Here we turn to 12 crystals of four elements. Their effective electron mass and minimum direct gap, as listed in the table, come from calculations with TPSS performed in VASP. Geometries were taken from an earlier relaxation with PBE. As for the mean atomic mass, it follows from the formula alone and is not a product of the calculations.

```
crystal             electron mass (mₑ)  mean atomic mass (u)  minimum direct gap (eV)
AlGaIn2N4 (Cm)                    0.09                 47.80                    0.660
YGa2B3N6 (P3m1)                   1.79                 28.74                    1.111
Ag6BiSbSe6 (R3)                   0.38                103.70                    1.263
AgSn2SbO6 (R3)                    0.40                 56.30                    1.744
CsYSO (Pmm2)                      0.46                 67.47                    1.821
Sr2ZrSnO6 (P4/mbm)                0.37                 48.12                    2.865
Hf2AgSbO6 (R3)                    1.18                 68.26                    3.039
MgZnW2O8 (P2)                     1.71                 48.78                    3.075
LaYGa2O6 (P4/mmm)                 0.53                 46.33                    3.175
Li2TaAsO6 (R3)                    0.71                 36.57                    3.283
Sr2HfSnO6 (C2/m)                  0.38                 56.84                    4.089
NaLiAl2O4 (Pc)                    0.44                 18.49                    4.505
```

Ordering the crystals by minimum direct gap does not bring any clear order into their values of mean atomic mass.